Table of change in volume per atom, substitution energy and gap between filled and empty levels for nitrogen-doped crystals

In the following table, 7 nitrogen-doped crystals are compared by their change in volume per atom, substitution energy and gap between filled and empty levels, as calculated with PBEsol in the unnamed plane-wave code.

| crystal | crystal structure | defect | change in volume (%) | substitution energy (eV) | gap between filled and empty levels (eV) |
|---|---|---|---|---|---|
| Na3InP2O8 | C2/m | N-doped, cell of 42 atoms | 0.74 | 5.0 | 0.676 |
| GdTaO4 | C2/c | N-doped, cell of 24 atoms | 0.72 | 5.4 | 0.429 |
| Y2Ti2O7 | Fd-3m | N-doped, cell of 44 atoms | 0.52 | 5.3 | 0.523 |
| MgZnGe2O6 | R3 | N-doped, cell of 40 atoms | 0.46 | 4.9 | 0.872 |
| SnTe | rock salt | N-doped, cell of 32 atoms | −1.45 | 2.3 | 0.000 |
| CaC2 | C2/m | N-doped, cell of 24 atoms | −1.49 | −1.7 | 0.000 |
| SrCu2S2 | I4/mmm | N-doped, cell of 25 atoms | −2.16 | 3.3 | 0.000 |

Averaged over the 4 crystals that contain oxygen, the gap between filled and empty levels is 0.625 eV. The remaining crystals give a mean of 0.000 eV. A larger gap between filled and empty levels tends to go with a larger change in volume per atom, although the relation is not strict. Against this tendency, the change in volume per atom of N-doped MgZnGe2O6 is smaller than that of N-doped GdTaO4, 0.46 % as opposed to 0.72 %, even though N-doped MgZnGe2O6 has the larger gap between filled and empty levels of the two (0.872 eV as opposed to 0.429 eV).

Only neutral defects are treated, and the energies assume exchange of atoms with the pure elements.